### Data set on crystals that contain platinum, with maximum zone-centre phonon frequency without LO shift and Debye temperature

The table lists maximum zone-centre phonon frequency without LO shift and Debye temperature for 18 crystals that contain platinum, all calculated with SevenNet-l3i5 in SevenNet 0.13.0.

```
crystal,structure,"max. phonon at Γ, no LO shift (cm⁻¹)",elastic Debye temperature (K)
Co3Ni7PdPt,Pmmm,300.98,417.2
MnCo9Pt2,P-3m1,275.32,411.5
Fe2Ni8PdPt,Pm,272.27,380.1
V6FePt,Pm-3,253.73,356.6
FeNi2Pt,R-3m,338.81,353.8
Al3NiPt,P3m1,356.87,349.1
FeNi2Pt,Pmm2,279.35,349.1
MnFeNi3Pt3,P4mm,320.66,322.5
Co2NiPt,Amm2,259.89,314.4
Mg2Pt3O8,R-3m,625.63,289.1
Pt2Ru2SiGe,R3m,388.23,275.2
Fe9CoPt2,C2/m,270.67,271.0
BaPt4O8,R-3m,539.27,262.0
AlCoAgPt,P4mm,318.08,255.1
Mg2Pt,P6_222,260.68,212.3
Pd2Pt2SiGe,Pmmm,338.96,204.7
MgHf4Pt,C2/m,243.00,169.6
Pt4SiGe,Pmc2_1,383.01,136.1
```

Sorting by Debye temperature gave no clear order in maximum zone-centre phonon frequency without LO shift.

Some of the crystals considered exist only on paper, and calculations of this kind do not show which of them can be made.